# Table: density and mean nearest-neighbour distance of crystals of space group P6_3/m

Below are density and mean nearest-neighbour distance of 6 crystals of space group P6_3/m. All values come from SevenNet-0 calculations run in SevenNet 0.13.0.

| crystal | density (g/cm³) | mean nearest-neighbour distance (Å) |
|---|---|---|
| Sr3CrN3 | 4.28 | 2.150 |
| Ca3FeN3 | 3.24 | 2.061 |
| SiSb2O7 | 4.23 | 1.832 |
| SiAs2O7 | 3.59 | 1.718 |
| SiP2O7 | 2.80 | 1.556 |
| Sc2P3H3O9 | 2.22 | 1.550 |

The mean nearest-neighbour distance ranges from 1.550 Å for Sc2P3H3O9 to 2.150 Å for Sr3CrN3. Where the mean nearest-neighbour distance is larger, the density is higher in most cases. Ca3FeN3 and SiSb2O7 run against this: Ca3FeN3 has the larger mean nearest-neighbour distance (2.061 Å against 1.832 Å), yet its density is lower, 3.24 g/cm³ against 4.23 g/cm³. Along SiP2O7 1.556 Å, SiAs2O7 1.718 Å, SiSb2O7 1.832 Å, one element moves down its group and the mean nearest-neighbour distance rises at each step.